# Films with (100) faces: mean nearest-neighbour distance, surface energy, work function and density of states near the Fermi level

For 12 films with (100) faces, the mean nearest-neighbour distance, surface energy, work function and density of states near the Fermi level were calculated with PBE using the unnamed code, and the results are given below.

```
crystal,crystal structure,film,mean nearest-neighbour distance (Å),surface energy (J/m²),work function (eV),DOS within 0.2 eV of the Fermi level (states/eV per atom)
LaScTe(100),P4/nmm,8.9 Å,3.13,0.809,3.08,1.147
GePb2(100),I-4m2,4.7 Å,2.97,0.179,3.85,0.681
CuAuSn4Bi4(100),C2,13.2 Å,2.83,0.335,4.08,0.453
NbMnGe4(100),C2/m,4.2 Å,2.65,0.888,4.55,0.745
LaZnNiSi(100),Cmmm,8.3 Å,2.54,1.077,3.64,0.621
LaIrSi3(100),I4mm,4.3 Å,2.54,1.295,4.13,0.654
VWMoSi6(100),Fmm2,4.5 Å,2.50,2.078,4.47,0.725
Al6Co(100),C2/m,4.3 Å,2.49,1.213,4.26,0.671
Cu3SbSe4(100),I-42m,5.7 Å,2.38,0.450,5.02,0.532
NiPdSiGe(100),Pmn2_1,5.0 Å,2.34,1.177,4.47,0.395
Ni2B(100),I4/mcm,7.5 Å,2.02,2.622,4.37,0.701
TiVO4(100),Pmn2_1,5.8 Å,1.77,0.879,4.66,0.235
```

Crystals with a larger work function mostly have a smaller mean nearest-neighbour distance. The tendency does not hold for NbMnGe4(100) and Al6Co(100). Although the work function of NbMnGe4(100) is larger (4.55 eV against 4.26 eV), its mean nearest-neighbour distance is larger (2.65 Å against 2.49 Å). Cu3SbSe4(100) has the largest work function in the table, 5.02 eV, and LaScTe(100) has the smallest, 3.08 eV.